**Calculated effective hole mass and band gap of crystals that contain gallium**

For 11 crystals that contain gallium, the effective hole mass and band gap were calculated with r2SCAN, using GPAW, and the results are collected in the table. Before these calculations, the crystal structures had been relaxed with PBE. The mean atomic mass in the table is not a calculated result but follows directly from the formula. Not all of the crystals here are known to be makeable. Some exist only on paper, and the calculations do not settle the question.

```
crystal,hole mass (mₑ),band gap (eV),mean atomic mass (u)
Li2AlGaO4 (C222_1),2.737,4.47,21.82
LuGaO3 (R32),1.976,3.32,58.54
GaInBi2O6 (P-6m2),1.353,1.61,69.85
Ga2InB3N6 (P3m1),1.001,0.88,30.89
AlGa2B3P3N3 (P31m),0.388,1.03,27.82
Al2GaB3P3N3 (P31m),0.385,1.33,24.25
Al2Ga2AsP3 (Cm),0.323,1.66,45.16
AlGa5As2P4 (P3m1),0.215,0.73,54.11
Ga7InAs3P5 (Cm),0.180,1.27,61.41
Al2GaSb2As (P3m1),0.138,0.47,73.69
AlGaInAs3 (P3m1),0.109,0.44,72.72
```

No crystal here exceeds Li2AlGaO4 in band gap, which reaches 4.47 eV, and none falls below AlGaInAs3, which comes to 0.44 eV. In most pairs of crystals, the one with the larger band gap also has the larger effective hole mass.

The tendency does not hold for Al2Ga2AsP3 compared with Ga2InB3N6. With 1.66 eV its band gap is larger than the 0.88 eV of Ga2InB3N6, while its effective hole mass of 0.323 mₑ is smaller than 1.001 mₑ. The 3 crystals that contain oxygen have a mean band gap of 3.13 eV, the others one of 0.98 eV.